Log entry, crystals that contain copper: degree of spin polarisation near the Fermi level and volume per atom

What follows are 7 crystals that contain copper with their degree of spin polarisation near the Fermi level and volume per atom. Every value comes from our own PBEsol calculations in the unnamed code.

```
crystal,structure,degree of spin polarisation (%),volume per atom (Å³)
InCuSn2O6,Pmm2,71.72,13.9
Co3Cu3Sn2,R-3m,60.95,13.1
Al3CoCuPt,P4mm,5.11,12.8
Co5CuSn2,Pmm2,64.92,12.6
CoCu4,C2/m,54.14,11.1
CoCu,WC type,66.32,10.9
CoCu,P2/m,60.55,10.9
```

Split the table in two: the 3 crystals that contain tin average 13.2 Å³ in volume per atom, and the rest average 11.4 Å³. Plotting the volume per atom against the degree of spin polarisation near the Fermi level for this set gives no clear pattern.